The table lists formation energy, mean nearest-neighbour distance and maximum zone-centre phonon frequency without LO shift for 7 crystals of space group P4/mmm. All values are calculated with LDA in SIESTA 5.4.2.

```
crystal   formation energy (eV/atom)  mean nearest-neighbour distance (Å)  max. phonon at Γ, no LO shift (cm⁻¹)
Ge2SnS3                        -0.52                                 2.69                                250.66
TiAlIr2                        -0.96                                 2.64                                337.27
TaAl2Cu                        -0.28                                 2.69                                386.26
Ca2MgSbN                       -1.29                                 2.46                                473.40
Ca2MgAsN                       -1.33                                 2.40                                570.88
Ca2MgPN                        -1.27                                 2.38                                613.75
ScBN2                          -0.54                                 2.07                                742.91
```

Of all entries, ScBN2 has the highest maximum zone-centre phonon frequency without LO shift and Ge2SnS3 the lowest maximum zone-centre phonon frequency without LO shift, with 742.91 cm⁻¹ and 250.66 cm⁻¹. Maximum zone-centre phonon frequency without LO shift tends to fall as mean nearest-neighbour distance rises in this table. Against the trend, TaAl2Cu has a larger mean nearest-neighbour distance than TiAlIr2, 2.69 Å against 2.64 Å, while its maximum zone-centre phonon frequency without LO shift of 386.26 cm⁻¹ is higher than the 337.27 cm⁻¹ of TiAlIr2.

Some of these crystals exist only on paper, and calculations of this kind cannot tell whether they can be made.